# Table of maximum atomic spin moment and distance to the site's neighbours for point defects in crystals that contain oxygen

The table below lists the maximum atomic spin moment and distance to the site's neighbours I have calculated so far for 12 point defects in crystals that contain oxygen, using PBEsol in GPAW 26.7.0.

| crystal | crystal structure | defect | max. spin moment of an atom (μB) | mean distance to neighbours (Å) |
|---|---|---|---|---|
| SiO2 | P4_12_12 | B-doped, cell of 24 atoms | 0.142 | 1.46 |
| KLaTi2O6 | P4/mmm | N-doped, cell of 40 atoms | 0.207 | 1.92 |
| YAl3O6 | R3 | 16.7% Ge | 0.230 | 2.12 |
| Ta3NbO10 | Cm | 5% N | 0.242 | 1.93 |
| ZrHfO4 | P2_1/m | In-doped, cell of 24 atoms | 0.266 | 2.22 |
| ZrO2 | rutile | 25% F, +1% biaxial strain in the (001) plane | 0.409 | 2.20 |
| ZnO | P4_2/mnm | 12.5% Cu | 0.558 | 1.98 |
| CaCO3 | R-3c | 25% Cu | 0.619 | 2.15 |
| Zr3HfO8 | Pmm2 | Nb-doped, cell of 24 atoms | 0.693 | 2.00 |
| TiO2 | I4_1/amd | 10% V, +0.75% biaxial strain in the (001) plane | 0.760 | 1.92 |
| VClO | – | 25% Se, sheet | 1.739 | 2.34 |
| WO3 | P4/nmm | 25% Fe | 1.878 | 1.82 |

VClO with 25% Se comes out with the largest distance to the site's neighbours in the table, 2.34 Å, while the smallest distance to the site's neighbours, 1.46 Å, belongs to B-doped SiO2. As far as these results go, there is no clear link between distance to the site's neighbours and maximum atomic spin moment.